# Results for crystals of space group I-42m that contain oxygen: birefringence, electronic permittivity and effective electron mass

For 6 crystals of space group I-42m that contain oxygen, the birefringence, electronic permittivity and effective electron mass were calculated with r2SCAN, using the unnamed code, and are collected in the following table.

```
crystal    birefringence, extraordinary less ordinary index  electronic relative permittivity  electron mass (mₑ)
Na3NbO8                                              0.0495                              2.75                 2.5
Na3VO4                                              −0.0009                              2.56                 2.4
Cs3NbO8                                              0.0018                              2.81                 2.1
K3TaO8                                               0.0198                              2.60                 1.5
ZrHf3O8                                             −0.1145                              4.82                 0.9
BaSrZr2O6                                            0.0205                              4.37                 0.7
```

Where the effective electron mass is larger, the electronic permittivity is mostly lower. This does not hold for Na3NbO8 and Na3VO4. The effective electron mass of Na3NbO8 is larger (2.5 mₑ against 2.4 mₑ), but its electronic permittivity is higher, at 2.75 against 2.56. The effective electron mass is largest for Na3NbO8 (2.5 mₑ) and smallest for BaSrZr2O6 (0.7 mₑ).